## Fermi velocity, mean nearest-neighbour distance and density for a set of crystals of space group P3m1

Using CP2K 2026.2 with rev-vdW-DF2, Fermi velocity, mean nearest-neighbour distance and density were computed for 10 crystals of space group P3m1, and these values make up the table below. Only the mean atomic mass was obtained without calculation, simply from the formula.

| crystal | mean Fermi velocity (×10⁵ m/s) | mean atomic mass (u) | mean nearest-neighbour distance (Å) | density (g/cm³) |
|---|---|---|---|---|
| HfTeS | 3.466 | 112.7 | 2.67 | 7.1 |
| TaPF | 3.723 | 77.0 | 2.33 | 7.7 |
| HfNbCN | 4.874 | 74.4 | 2.23 | 10.9 |
| ZrMoCN | 3.100 | 53.3 | 2.23 | 7.6 |
| TaSbCl | 5.432 | 112.7 | 2.69 | 8.3 |
| TaSbBr | 4.799 | 127.5 | 2.78 | 8.8 |
| CuAuSnBi | 7.894 | 147.1 | 2.75 | 10.5 |
| HfWCN | 4.107 | 97.1 | 2.19 | 14.9 |
| HfTaCN | 5.230 | 96.4 | 2.22 | 14.2 |
| HfTeSe | 3.567 | 128.4 | 2.76 | 7.6 |

Next, set mean atomic mass against mean nearest-neighbour distance. On the whole, the crystals with a higher mean atomic mass are those with a larger mean nearest-neighbour distance. Against the tendency, HfWCN combines a higher mean atomic mass than HfNbCN (97.1 u against 74.4 u) with a mean nearest-neighbour distance that is smaller (2.19 Å against 2.23 Å).